What follows is a table of distance to the site's neighbours and change in volume per atom for 17 point defects in crystals that contain antimony, all of it calculated with PBE in the unnamed code.

```
crystal     crystal structure                      defect  mean distance to neighbours (Å)  change in volume (%)
LaFe4Sb12                Im-3                    8.33% Si                           2.3353                -2.199
PtSb2                    Pa-3  Si-doped, cell of 48 atoms                           2.5775                -0.903
RhSb3                    Im-3                    4.17% Pb                           2.8739                 0.659
InSb              zinc blende  Mg-doped, cell of 32 atoms                           2.8323                -0.477
CaZn2Sb2                P-3m1  Cu-doped, cell of 30 atoms                           2.6921                -1.126
In6SbAs5                   Pm  Ge-doped, cell of 24 atoms                           2.6502                 0.101
Zn2CdSb2P4              P-42m  Cu-doped, cell of 36 atoms                           2.5523                -1.839
CaSb2O6                 P-31m  As-doped, cell of 72 atoms                           1.8857                -0.874
YPtSb            half-Heusler  Sc-doped, cell of 24 atoms                           2.7598                -1.196
In3SbAs2                   Pm  Se-doped, cell of 24 atoms                           2.8140                -0.246
Al2InSb3                   Cm  Sn-doped, cell of 24 atoms                           2.9038                 2.906
Al2SbAs                    Cm                    8.33% Ge                           2.6844                 0.813
Ga3InSb4                   Cm  Cd-doped, cell of 32 atoms                           2.7894                -0.455
SrLiSbS3               P2_1/c  Ni-doped, cell of 24 atoms                           2.3269                -1.895
Ag6SnSb                  Pmm2  In-doped, cell of 32 atoms                           3.0145                -0.277
In7Sb3As4                  C2  Ga-doped, cell of 28 atoms                           2.5875                -1.504
Cs3Sb2Br9               P-3m1  Pb-doped, cell of 28 atoms                           2.9660                 0.328
```

The changes in volume per atom range from -2.199 % for LaFe4Sb12 with 8.33% Si up to 2.906 % for Sn-doped Al2InSb3. Crystals with a larger distance to the site's neighbours mostly turn out to have a larger change in volume per atom as well.

Mg-doped InSb and Al2SbAs with 8.33% Ge break the pattern. With 2.8323 Å, Mg-doped InSb has the larger distance to the site's neighbours (against 2.6844 Å for Al2SbAs with 8.33% Ge), while its change in volume per atom of -0.477 % is smaller than the 0.813 % of Al2SbAs with 8.33% Ge. Likewise, Ga-doped In7Sb3As4 has a larger distance to the site's neighbours than As-doped CaSb2O6 (2.5875 Å and 1.8857 Å), while the change in volume per atom of Ga-doped In7Sb3As4, -1.504 %, is smaller than the -0.874 % of As-doped CaSb2O6. For RhSb3 with 4.17% Pb and Sn-doped Al2InSb3, the distances to the site's neighbours of 2.8739 Å and 2.9038 Å are practically the same, while the changes in volume per atom of 0.659 % and 2.906 % differ clearly.